**Point defects in crystals that contain phosphorus: distance to the site's neighbours, change in volume per atom and maximum gap near the Fermi level**

The table holds 18 point defects in crystals that contain phosphorus. It lists their distance to the site's neighbours, change in volume per atom and maximum gap near the Fermi level. VASP was used to compute these with LDA.

```json
[
  {"crystal": "Ga6As5P", "crystal structure": "P3m1", "defect": "Hg-doped, cell of 36 atoms", "mean distance to neighbours (Å)": 2.5320, "change in volume (%)": 1.05, "max. gap near the Fermi level (eV)": 0.2},
  {"crystal": "Al2Ga2SbP3", "crystal structure": "R3m", "defect": "Te-doped, cell of 32 atoms", "mean distance to neighbours (Å)": 2.6523, "change in volume (%)": -0.01, "max. gap near the Fermi level (eV)": 0.3},
  {"crystal": "Ga4AsP3", "crystal structure": "Pmm2", "defect": "25% Sn", "mean distance to neighbours (Å)": 2.5860, "change in volume (%)": 8.31, "max. gap near the Fermi level (eV)": 0.4},
  {"crystal": "AlGa5AsP5", "crystal structure": "Pm", "defect": "10% Pb", "mean distance to neighbours (Å)": 2.6196, "change in volume (%)": 3.47, "max. gap near the Fermi level (eV)": 0.5},
  {"crystal": "GaIn5P6", "crystal structure": "Pm", "defect": "Cd-doped, cell of 24 atoms", "mean distance to neighbours (Å)": 2.4965, "change in volume (%)": -0.30, "max. gap near the Fermi level (eV)": 0.6},
  {"crystal": "Ga3As2P", "crystal structure": "P3m1", "defect": "8.33% Se", "mean distance to neighbours (Å)": 2.5154, "change in volume (%)": 1.16, "max. gap near the Fermi level (eV)": 0.6},
  {"crystal": "Al2InAsP2", "crystal structure": "P3m1", "defect": "25% Se", "mean distance to neighbours (Å)": 2.5669, "change in volume (%)": 3.70, "max. gap near the Fermi level (eV)": 0.6},
  {"crystal": "InP", "crystal structure": "zinc blende", "defect": "Si-doped, cell of 32 atoms", "mean distance to neighbours (Å)": 2.2950, "change in volume (%)": -1.32, "max. gap near the Fermi level (eV)": 0.6},
  {"crystal": "GaIn2P3", "crystal structure": "P3m1", "defect": "Mg-doped, cell of 24 atoms", "mean distance to neighbours (Å)": 2.4636, "change in volume (%)": -0.63, "max. gap near the Fermi level (eV)": 0.6},
  {"crystal": "RuP4", "crystal structure": "P-1", "defect": "8.33% Si", "mean distance to neighbours (Å)": 2.3275, "change in volume (%)": 0.67, "max. gap near the Fermi level (eV)": 0.9},
  {"crystal": "Ga5As3P2", "crystal structure": "I-4m2", "defect": "Si-doped, cell of 30 atoms", "mean distance to neighbours (Å)": 2.3710, "change in volume (%)": -0.13, "max. gap near the Fermi level (eV)": 0.9},
  {"crystal": "Al3As2P", "crystal structure": "P3m1", "defect": "Be-doped, cell of 36 atoms", "mean distance to neighbours (Å)": 2.2492, "change in volume (%)": -1.59, "max. gap near the Fermi level (eV)": 1.0},
  {"crystal": "CdP2", "crystal structure": "Pna2_1", "defect": "25% Au", "mean distance to neighbours (Å)": 2.4087, "change in volume (%)": -3.34, "max. gap near the Fermi level (eV)": 1.0},
  {"crystal": "LiZnP", "crystal structure": "half-Heusler", "defect": "Mg-doped, cell of 48 atoms", "mean distance to neighbours (Å)": 2.4743, "change in volume (%)": 1.20, "max. gap near the Fermi level (eV)": 1.1},
  {"crystal": "Al3AsP2", "crystal structure": "Imm2", "defect": "Pb-doped, cell of 30 atoms", "mean distance to neighbours (Å)": 2.6781, "change in volume (%)": 2.49, "max. gap near the Fermi level (eV)": 1.1},
  {"crystal": "AlGa2AsP2", "crystal structure": "P3m1", "defect": "In-doped, cell of 24 atoms", "mean distance to neighbours (Å)": 2.5123, "change in volume (%)": 1.97, "max. gap near the Fermi level (eV)": 1.3},
  {"crystal": "Al4AsP3", "crystal structure": "Pm", "defect": "12.5% Zn", "mean distance to neighbours (Å)": 2.3520, "change in volume (%)": -0.72, "max. gap near the Fermi level (eV)": 1.5},
  {"crystal": "SbPO5", "crystal structure": "C2/c", "defect": "N-doped, cell of 28 atoms", "mean distance to neighbours (Å)": 1.6222, "change in volume (%)": 0.68, "max. gap near the Fermi level (eV)": 1.9}
]
```

The change in volume per atom mostly grows with the distance to the site's neighbours. A few crystals may break this pattern. Te-doped Al2Ga2SbP3 and In-doped AlGa2AsP2 go against this tendency. Te-doped Al2Ga2SbP3 has the larger distance to the site's neighbours, 2.6523 Å against 2.5123 Å. Yet its change in volume per atom is smaller, -0.01 % against 1.97 %. The distance to the site's neighbours hardly differs between Ga4AsP3 with 25% Sn and AlGa5AsP5 with 10% Pb. It is 2.5860 Å and 2.6196 Å. The change in volume per atom is clearly different, at 8.31 % and 3.47 %.